**Crystals of space group Pmn2_1 compared by band gaps**

The table lists the band gaps of 13 crystals of space group Pmn2_1, calculated with HSEsol in VASP. All crystal structures used here come from an earlier relaxation with PBEsol. Mean atomic mass is set by the formula alone and is not a calculated quantity.

```
crystal   band gap (eV)  mean atomic mass (u)
Li3PO4            7.864                 14.47
Li3VO4            5.677                 16.97
Li3AsO4           6.309                 19.97
Al2PN             0.949                 24.74
Li3SbO4           4.409                 25.82
LiCuCl2           3.377                 35.35
Li3BiO4           2.824                 36.72
LaYSc2O6          6.075                 41.37
Ga2AsP            1.633                 61.34
GaInP2            1.695                 61.62
Mg2TeSe           2.734                 63.80
In2AsP            0.829                 83.88
Pb2SeS            0.560                131.36
```

In this set, the band gap is largest for Li3PO4 (7.864 eV) and smallest for Pb2SeS (0.560 eV). Across the table, mean atomic mass and band gap mostly move in opposite directions, a higher mean atomic mass usually meaning a smaller band gap. Despite a mean atomic mass of 41.37 u, higher than the 24.74 u of Al2PN, LaYSc2O6 has a band gap of 6.075 eV, which is larger than the 0.949 eV of Al2PN. Another exception is Mg2TeSe. Compared with Ga2AsP, it has a higher mean atomic mass, 63.80 u against 61.34 u, yet a band gap that is larger, 2.734 eV against 1.633 eV. The series Li3PO4 7.864 eV, Li3AsO4 6.309 eV, Li3SbO4 4.409 eV, Li3BiO4 2.824 eV shows the band gap going down at each step down the group.